Computed values for point defects in crystals that contain oxygen: maximum atomic spin moment and maximum gap near the Fermi level

Below are the maximum atomic spin moment and maximum gap near the Fermi level of 9 point defects in crystals that contain oxygen. All values come from calculations with PBE in Quantum ESPRESSO 7.5. The geometry of each crystal was taken from a previous relaxation with LDA.

```
crystal,crystal structure,defect,max. spin moment of an atom (μB),max. gap near the Fermi level (eV)
LiAlC2O6,R-3,"P-doped, cell of 40 atoms",0.17,1.45
AlInO3,R3c,"Al vacancy, cell of 39 atoms",0.29,2.67
LaYTa2O8,P2,"W-doped, cell of 24 atoms",0.32,3.03
NbBO4,I4_1/amd,"W-doped, cell of 36 atoms",0.37,2.48
LaYO3,P2_1/m,"La vacancy, cell of 29 atoms",0.40,3.96
Al2O3,C2/m,"Al vacancy (6-fold site), cell of 29 atoms",0.42,4.97
LiAlO2,R-3m,"F interstitial, cell of 29 atoms",0.42,4.93
SiO2,P4_2/mnm,"Nb-doped, cell of 24 atoms",0.42,2.20
SiGeSn2O8,Cmm2,"Sn vacancy (site 1 of 2), cell of 23 atoms",0.45,1.89
```

No clear connection between the maximum atomic spin moment and the maximum gap near the Fermi level can be read from this table.